Here 12 films that contain indium appear with their surface energy and mean nearest-neighbour distance, each computed with PET-OMAD-S using UPET 0.3.1.

| crystal | crystal structure | film | surface energy (J/m²) | mean nearest-neighbour distance (Å) |
|---|---|---|---|---|
| AlIn2Sb3(11-20) | P3m1 | 6.8 Å | 0.47 | 2.7356 |
| AlIn2As3(100) | I-4m2 | 6.3 Å | 0.62 | 2.5477 |
| AlIn2AsP2(11-20) | P3m1 | 4.2 Å | 0.58 | 2.4236 |
| In4CdAs4S(11-20) | R3m | 4.3 Å | 0.44 | 2.5514 |
| AlGa2In2As5(11-20) | R3m | 6.3 Å | 0.60 | 2.4998 |
| Ba2InBi(110) | Amm2 | 7.2 Å | 0.36 | 3.2979 |
| InBiS2(010) | P2_1/m | 11.1 Å | 0.31 | 2.5800 |
| InSb(110) | zinc blende | 6.9 Å | 0.43 | 2.8195 |
| GaInAs2(010) | Cm | 10.4 Å | 0.56 | 2.4926 |
| Ga2In3As4P(100) | Imm2 | 6.3 Å | 0.61 | 2.5137 |
| InCuTe2(010) | C2/m | 6.2 Å | 0.45 | 2.7050 |
| Ga4InP5(100) | Imm2 | 4.0 Å | 0.68 | 2.3106 |

- Of all entries, Ba2InBi(110) reaches the largest mean nearest-neighbour distance (3.2979 Å), while Ga4InP5(100) stays at the smallest (2.3106 Å).
- The table shows a tendency for the surface energy to decrease as the mean nearest-neighbour distance increases.
- Compare AlIn2As3(100) with AlIn2AsP2(11-20): AlIn2As3(100) has the larger mean nearest-neighbour distance (2.5477 Å versus 2.4236 Å) but the higher surface energy (0.62 J/m² versus 0.58 J/m²).
- AlIn2As3(100) and In4CdAs4S(11-20) match closely in mean nearest-neighbour distance, 2.5477 Å against 2.5514 Å, but not in surface energy, 0.62 J/m² against 0.44 J/m².